### Crystals of space group I-4 that contain sulfur: volume per atom, formation energy and c-axis lattice thermal conductivity at 300 K from calculations

For 6 crystals of space group I-4 that contain sulfur we calculated the volume per atom, formation energy and c-axis lattice thermal conductivity at 300 K with PET-OMat-S in UPET 0.3.1, and the table collects the results.

```
crystal,volume per atom (Å³),formation energy (eV/atom),c-axis lattice thermal conductivity at 300 K (W/(m K))
Al2CdS4,23.3,-0.984,6.1
Al2HgS4,23.4,-0.832,2.6
LiBePS4,19.5,-0.739,7.3
LiZnPS4,22.0,-0.681,4.7
Cu2ZnSnS4,20.3,-0.468,7.5
GaCuHg2S4,22.7,-0.352,1.2
```

The volume per atom spans from 19.5 Å³ for LiBePS4 up to 23.4 Å³ for Al2HgS4. The c-axis lattice thermal conductivity at 300 K and the volume per atom mostly pull in opposite directions here. Where the c-axis lattice thermal conductivity at 300 K is higher, the volume per atom is usually smaller. Al2CdS4 and LiZnPS4 go against the trend. Al2CdS4 has the higher c-axis lattice thermal conductivity at 300 K of the two (6.1 W/(m K) versus 4.7 W/(m K)), but its volume per atom of 23.3 Å³ is larger than the 22.0 Å³ we get for LiZnPS4. One caution: from calculations like these we cannot tell whether all of these crystals can be made, and some of them exist only on paper.